# Elastic constant C44 and elastic constant C33 for a set of crystals of space group P-4m2

For 17 crystals of space group P-4m2, the elastic constant C44 and elastic constant C33 given below were obtained from PBEsol calculations carried out in VASP 6.6.1. Of the quantities in the table, the mean atomic mass alone is fixed by the formula and is not a calculated result.

| crystal | C44 (GPa) | mean atomic mass (u) | C33 (GPa) |
|---|---|---|---|
| HfNbO4 | 26.5 | 56 | 328.1 |
| Si11Sn | 66.2 | 36 | 143.7 |
| Al3InAs2N2 | 44.3 | 47 | 142.7 |
| MgZnCd2O4 | 41.0 | 47 | 142.2 |
| Mg2ZnCdO4 | 52.1 | 36 | 139.1 |
| MgCuO2 | 33.0 | 30 | 99.5 |
| ZnPbP2 | 44.5 | 84 | 90.5 |
| NaHfCuN2 | 17.4 | 59 | 85.1 |
| ZnCd3S4 | 28.7 | 66 | 83.2 |
| Al2BiAs | 37.8 | 84 | 82.7 |
| Cd4Se3S | 22.9 | 90 | 65.9 |
| SiSn2Pb | 25.9 | 118 | 65.6 |
| In4Sb3As | 28.2 | 112 | 64.1 |
| Cd4TeSeS2 | 20.6 | 90 | 63.2 |
| GaTlSb2 | 25.3 | 129 | 61.3 |
| In2BiSb | 20.8 | 140 | 53.1 |
| HgCdTe2 | 19.9 | 142 | 52.3 |

Elastic constant C33 and mean atomic mass are negatively correlated in this set: crystals whose elastic constant C33 is higher mostly have a lower mean atomic mass. This does not apply to every pair. HfNbO4 has a higher elastic constant C33 than MgCuO2 (328.1 GPa and 99.5 GPa) and nevertheless a higher mean atomic mass (56 u and 30 u). Among the entries, 4 crystals contain oxygen. Their mean elastic constant C33 is 177.2 GPa, against 81.0 GPa for the rest of the table. No crystal in the table exceeds the elastic constant C33 of HfNbO4 (328.1 GPa), and none falls below that of HgCdTe2 (52.3 GPa).